Listed below are 11 crystals of space group P-6m2 together with their densities of states near the Fermi level, as calculated with PW91 in FLEUR MaX-R8.1. These calculations start from structures previously relaxed with PBEsol. It should be kept in mind that the mean atomic mass follows from the formula alone and is not a computed result.

| crystal | DOS within 0.2 eV of the Fermi level (states/eV per atom) | mean atomic mass (u) |
|---|---|---|
| AgSn2AsBr2 | 0.1 | 96.67 |
| Sc2AlAs3 | 0.2 | 56.94 |
| Cu3Au3Sn2 | 0.3 | 127.37 |
| Ag3Au3Sb2 | 0.3 | 144.75 |
| TiNbAlC | 0.3 | 44.94 |
| Sc2AlBi3 | 0.4 | 123.97 |
| TaVCN | 0.5 | 64.48 |
| Lu2NiSi3 | 0.7 | 82.15 |
| ZnCo3NiCu3 | 0.8 | 61.44 |
| Cu6PtIr3 | 0.9 | 115.30 |
| NbRu6Mo | 1.2 | 99.41 |

In this set, no crystal exceeds NbRu6Mo in density of states near the Fermi level (1.2 states/eV per atom), and none falls below AgSn2AsBr2 (0.1 states/eV per atom). The mean atomic mass does not follow the density of states near the Fermi level in any recognisable way across this set.

It should be kept in mind that some of these crystals exist only on paper. The calculations do not show whether each of them can actually be made.